## Surface energy and work function for a set of films with (110) faces

For each of 11 films with (110) faces, surface energy and work function are given. These were obtained with PBE, run in VASP.

| crystal | crystal structure | film | surface energy (J/m²) | work function (eV) |
|---|---|---|---|---|
| TiTaRe2(110) | Heusler | 8.9 Å | 3.01 | 4.687 |
| AlRu(110) | CsCl type | 8.5 Å | 2.22 | 4.684 |
| FeNi(110) | P4mm | 3.5 Å | 2.25 | 4.530 |
| Al3NiAg2(110) | P4/mmm | 6.3 Å | 0.97 | 4.517 |
| Cu(110) | fcc | 3.9 Å | 1.52 | 4.426 |
| InNi2Sn(110) | Heusler | 9.0 Å | 0.59 | 4.412 |
| ScTaGe4(110) | F222 | 6.7 Å | 1.21 | 4.405 |
| HfPtBi(110) | I4mm | 4.8 Å | 0.97 | 3.932 |
| AlIn6(110) | C2/m | 9.6 Å | 0.32 | 3.921 |
| ZrSi2(110) | Fddd | 8.8 Å | 1.97 | 3.890 |
| LiTiO2(110) | P4/mmm | 10.5 Å | 0.69 | 2.341 |

A tendency is seen: as the work function rises, the surface energy mostly rises with it. Compare InNi2Sn(110) (work function 4.412 eV, surface energy 0.59 J/m²) with ZrSi2(110) (work function 3.890 eV, surface energy 1.97 J/m²). InNi2Sn(110) has the larger work function, yet the lower surface energy. AlIn6(110) and ZrSi2(110) have nearly the same work function (3.921 eV and 3.890 eV), but their surface energy differs clearly: 0.32 J/m² against 1.97 J/m².